We consider 10 crystals that contain barium. Their density, density of states near the Fermi level and volume per atom were computed in Quantum ESPRESSO 7.5 at the LDA level and are listed below. The mean atomic mass depends only on the formula. It is therefore not an outcome of the calculations.

| crystal | structure | density (g/cm³) | mean atomic mass (u) | DOS within 0.2 eV of the Fermi level (states/eV per atom) | volume per atom (Å³) |
|---|---|---|---|---|---|
| BaPd5 | P6/mmm | 10.15 | 112 | 0.893 | 18.252 |
| BaZn | CsCl type | 5.64 | 101 | 0.732 | 29.849 |
| BaZrGe2 | Pmn2_1 | 6.78 | 93 | 0.607 | 22.890 |
| BaFe2S4 | I4/m | 4.80 | 54 | 0.595 | 18.644 |
| BaPt2 | cubic Laves | 14.53 | 176 | 0.563 | 20.088 |
| BaSi2 | CdI2 type | 4.47 | 64 | 0.363 | 23.938 |
| BaAl2AuGe | I4mm | 7.20 | 92 | 0.306 | 21.260 |
| Ba2ScSbS6 | Fm-3m | 4.46 | 63 | 0.271 | 23.588 |
| BaTiS3 | cubic perovskite | 4.45 | 56 | 0.263 | 20.998 |
| Ba2TiNbO6 | Fm-3m | 6.65 | 51 | 0.202 | 12.780 |

A trend is visible. Crystals with a higher mean atomic mass mostly show a higher density of states near the Fermi level. BaAl2AuGe is an exception. Its mean atomic mass is higher than that of BaFe2S4 (92 u against 54 u). Yet its density of states near the Fermi level, 0.306 states/eV per atom, is lower than that of BaFe2S4, 0.595 states/eV per atom. Another exception appears when BaPt2 is compared with BaZn. BaPt2 has a higher mean atomic mass (176 u against 101 u). Its density of states near the Fermi level is still lower (0.563 states/eV per atom against 0.732 states/eV per atom). The crystals BaZrGe2 and BaAl2AuGe have almost equal mean atomic mass (93 u and 92 u). Yet their density of states near the Fermi level is clearly different (0.607 states/eV per atom and 0.306 states/eV per atom). The density of states near the Fermi level spans a range from 0.202 states/eV per atom for Ba2TiNbO6 to 0.893 states/eV per atom for BaPd5.